Crystals that contain oxygen compared by formation energies

The 8 crystals that contain oxygen in this table are compared by formation energies. The calculations used r2SCAN+D4 and were run in the unnamed plane-wave code. The mean atomic mass follows from the formula of each crystal and therefore does not depend on the calculations.

```
crystal	mean atomic mass (u)	formation energy (eV/atom)
PbZrO3 (Amm2)	69.3	-2.753
PbZrO3 (Pm-3m)	69.3	-2.706
ZnWO4 (P2/c)	52.2	-2.175
SrO2 (Pnma)	39.9	-2.116
Na2MoO4 (spinel)	29.4	-2.261
CaO (CsCl type)	28.0	-2.781
V2O5 (Pmmn)	26.0	-2.499
V2O5 (P2_1/m)	26.0	-2.490
```

The table shows no clear relation between mean atomic mass and formation energy. Of the crystals listed, SrO2 has the highest formation energy, −2.116 eV/atom, and CaO has the lowest, −2.781 eV/atom.